## Crystals of space group R-3 compared by elastic constant C44 and volume per atom

Calculations with CHGNet 0.3.0, run in the chgnet package, provide the elastic constant C44 and volume per atom of the 12 crystals of space group R-3 in the table below. The mean atomic mass in the table follows from the formula rather than from the calculations.

| crystal | mean atomic mass (u) | C44 (GPa) | volume per atom (Å³) |
|---|---|---|---|
| KSbO3 | 42 | 23 | 16.083 |
| La2FeBiO6 | 64 | 2 | 14.814 |
| La2YAlO6 | 49 | 9 | 13.337 |
| La2CdNiO6 | 54 | 22 | 12.916 |
| Na2TaOsO6 | 51 | 46 | 11.852 |
| Li2NbBiO6 | 41 | 55 | 11.825 |
| Mn3SeO6 | 34 | 40 | 11.818 |
| LiNbO3 | 30 | 6 | 11.689 |
| HfNiO3 | 57 | 50 | 11.517 |
| Ga2O3 | 37 | 46 | 10.602 |
| Li2NbVO6 | 25 | 85 | 10.395 |
| TiNiO3 | 31 | 56 | 10.377 |

As a rule, the volume per atom is smaller where the elastic constant C44 is higher. The tendency does not hold for KSbO3 and LiNbO3. Although KSbO3 has a higher elastic constant C44 (23 GPa against 6 GPa), its volume per atom is larger than that of LiNbO3 (16.083 Å³ against 11.689 Å³). The elastic constant C44 ranges from 2 GPa for La2FeBiO6 to 85 GPa for Li2NbVO6. The 3 crystals that contain lanthanum have a mean elastic constant C44 of 11 GPa, the others a mean of 45 GPa.